This page gives calculated change in volume per atom, maximum gap near the Fermi level and distance to the site's neighbours for 7 phosphorus-doped crystals. The calculations were done in VASP 6.6.1 at the PBE level.

| crystal | crystal structure | defect | change in volume (%) | max. gap near the Fermi level (eV) | mean distance to neighbours (Å) |
|---|---|---|---|---|---|
| Pb2TeSe | R-3m | P-doped, cell of 28 atoms | -1.690 | 0.543 | 2.960 |
| Al2SbAs | P3m1 | P-doped, cell of 36 atoms | -0.666 | 0.232 | 2.459 |
| AlSb | zinc blende | P-doped, cell of 32 atoms | -2.299 | 1.101 | 2.451 |
| Si5Ge | Imm2 | P-doped, cell of 30 atoms | -0.741 | 0.594 | 2.383 |
| Si | diamond | P-doped, cell of 54 atoms | -0.478 | 0.517 | 2.368 |
| TiSi4C5 | R3m | P-doped, cell of 40 atoms | 3.075 | 1.203 | 2.179 |
| SiC | R3m | P-doped, −1% biaxial strain in the (111) plane, cell of 32 atoms | -0.144 | 1.260 | 1.821 |

In terms of distance to the site's neighbours, P-doped SiC sits at the low end with 1.821 Å and P-doped Pb2TeSe at the high end with 2.960 Å. There is a rough trend that the change in volume per atom is smaller where the distance to the site's neighbours is larger. The trend breaks for P-doped Pb2TeSe and P-doped AlSb. P-doped Pb2TeSe has a distance to the site's neighbours of 2.960 Å and P-doped AlSb one of 2.451 Å, yet the change in volume per atom is -1.690 % for P-doped Pb2TeSe and -2.299 % for P-doped AlSb, so larger for P-doped Pb2TeSe. Looking at the 4 crystals that contain silicon, their distance to the site's neighbours averages 2.188 Å. The other crystals average 2.623 Å.